# Table of density of states near the Fermi level, surface energy, work function and mean nearest-neighbour distance for films with (10-10) faces that contain nickel

Listed here are the density of states near the Fermi level, surface energy, work function and mean nearest-neighbour distance of 10 films with (10-10) faces that contain nickel, each value calculated with PBE in the unnamed code.

\begin{tabular}{lrrrrrr}
\hline
crystal & crystal structure & film & DOS within 0.2 eV of the Fermi level (states/eV per atom) & surface energy (J/m²) & work function (eV) & mean nearest-neighbour distance (Å) \\
\hline
Co2NiSi6(10-10) & P-3m1 & 13.2 Å & 0.38 & 1.82 & 4.9 & 2.293 \\
NiMoP2(10-10) & P6\_3/mmc & 14.5 Å & 0.45 & 1.62 & 4.9 & 2.324 \\
NiPdSi(10-10) & P-62m & 21.2 Å & 0.29 & 1.71 & 4.7 & 2.365 \\
AlNi(10-10) & R-3m & 7.1 Å & 0.55 & 1.40 & 4.4 & 2.384 \\
Ni3W2Si(10-10) & P6\_3/mmc & 12.3 Å & 1.13 & 2.86 & 4.7 & 2.433 \\
Mn3Ga2InNi6(10-10) & P-3m1 & 7.2 Å & 0.66 & 1.64 & 4.4 & 2.436 \\
Ni(10-10) & hcp & 17.2 Å & 1.99 & 1.96 & 4.9 & 2.460 \\
NiCu3Pt2(10-10) & P-3m1 & 4.7 Å & 1.03 & 1.72 & 5.2 & 2.492 \\
NiAu(10-10) & R-3m & 5.7 Å & 1.27 & 1.08 & 5.1 & 2.537 \\
NiPd5(10-10) & P-3m1 & 4.8 Å & 1.80 & 1.55 & 5.1 & 2.577 \\
\hline
\end{tabular}

The mean nearest-neighbour distance ranges from 2.293 Å for Co2NiSi6(10-10) to 2.577 Å for NiPd5(10-10). I find that a larger mean nearest-neighbour distance usually goes with a higher density of states near the Fermi level here. I note NiAu(10-10) and Ni(10-10) as one departure from the rule. The mean nearest-neighbour distance of NiAu(10-10) (2.537 Å) is larger than that of Ni(10-10) (2.460 Å), and still its density of states near the Fermi level, 1.27 states/eV per atom, is lower than 1.99 states/eV per atom.